VASP calculations at the PBEsol level provide the density and volume per atom listed here for 15 crystals of space group P-6m2. Mean atomic masses in the table follow from the formulas and are not results of the calculations.

| crystal | density (g/cm³) | mean atomic mass (u) | volume per atom (Å³) |
|---|---|---|---|
| LiInPt | 11.13 | 106 | 15.75 |
| Pd2BiSb | 10.66 | 136 | 21.17 |
| InAg3 | 10.03 | 110 | 18.14 |
| Pd2TeS | 8.35 | 93 | 18.52 |
| MgZn3 | 5.72 | 55 | 16.00 |
| Ti3Se | 5.46 | 56 | 16.91 |
| GaO | 5.30 | 43 | 13.44 |
| K2AuH3 | 4.88 | 46 | 15.76 |
| Sr2ZnAs2 | 4.82 | 78 | 26.92 |
| Ti3Al | 4.27 | 43 | 16.57 |
| TiSi2 | 3.98 | 35 | 14.48 |
| C | 3.55 | 12 | 5.62 |
| Ca3Ge2 | 3.09 | 53 | 28.52 |
| Si | 2.33 | 28 | 20.05 |
| Na | 1.05 | 23 | 36.35 |

For this set of crystals, volume per atom and mean atomic mass vary without any clear connection. The volume per atom of LiInPt is 15.75 Å³, close to the 16.00 Å³ of MgZn3, yet the mean atomic mass is 106 u against 55 u.